**Computed data for crystals of space group Fmm2: effective electron mass and lattice parameter a**

For 9 crystals of space group Fmm2, the table gives the effective electron mass and lattice parameter a as calculated with r2SCAN in the unnamed plane-wave code.

| crystal | electron mass (mₑ) | a (Å) |
|---|---|---|
| Zn2AlAgS2O2 | 0.237 | 7.200 |
| K3PSe2S2 | 0.838 | 10.052 |
| Sc7AlN8 | 0.457 | 7.321 |
| Na3PSe2S2 | 0.628 | 9.600 |
| Zn3CdTe2Se2 | 0.112 | 8.492 |
| Si3Ge4SnC8 | 0.367 | 6.431 |
| Tl4SeS3 | 0.290 | 6.947 |
| Li3PSe2S2 | 0.618 | 8.804 |
| Zr2HfSnSe2O6 | 0.450 | 7.280 |

K3PSe2S2 has the largest effective electron mass in the table (0.838 mₑ), and Zn3CdTe2Se2 has the smallest effective electron mass (0.112 mₑ). The crystals with a larger lattice parameter a mostly also have a larger effective electron mass.

Compared with Si3Ge4SnC8, Zn3CdTe2Se2 has the larger lattice parameter a (8.492 Å against 6.431 Å), yet its effective electron mass is smaller, at 0.112 mₑ against 0.367 mₑ. The effective electron mass grows at each step along Li3PSe2S2 0.618 mₑ, Na3PSe2S2 0.628 mₑ, K3PSe2S2 0.838 mₑ, in which one element moves down its group.